## Calculated Fermi velocity, density of states near the Fermi level and mean nearest-neighbour distance for crystals of space group P4/nmm

Listed below are 6 crystals of space group P4/nmm together with their Fermi velocity, density of states near the Fermi level and mean nearest-neighbour distance. The values come from SCAN calculations performed in VASP 6.6.1. The mean atomic mass given in the table is derived from the composition alone.

```
crystal  mean Fermi velocity (×10⁵ m/s)  DOS within 0.2 eV of the Fermi level (states/eV per atom)  mean atomic mass (u)  mean nearest-neighbour distance (Å)
TiAl                              2.566                                                       0.92                 37.42                                 2.81
MgAu                              9.667                                                       0.33                110.64                                 2.72
TiAu                              4.155                                                       0.50                122.42                                 2.70
TaPd                              4.985                                                       0.49                143.69                                 2.68
TaPt                              5.563                                                       0.44                188.01                                 2.67
TaNi                              4.681                                                       0.50                119.82                                 2.55
```

The mean nearest-neighbour distance is largest for TiAl and smallest for TaNi, with values of 2.81 Å and 2.55 Å respectively. There is a general tendency for the mean atomic mass to decrease as the mean nearest-neighbour distance increases, with some departures from it. The trend does not hold for TaPd and TaNi. Although the mean nearest-neighbour distance of TaPd is larger (2.68 Å compared with 2.55 Å), its mean atomic mass of 143.69 u is higher than the 119.82 u of TaNi. Replacing one element by the next one down its group does not change the mean nearest-neighbour distance in a single direction: TaNi 2.55 Å, TaPd 2.68 Å, TaPt 2.67 Å.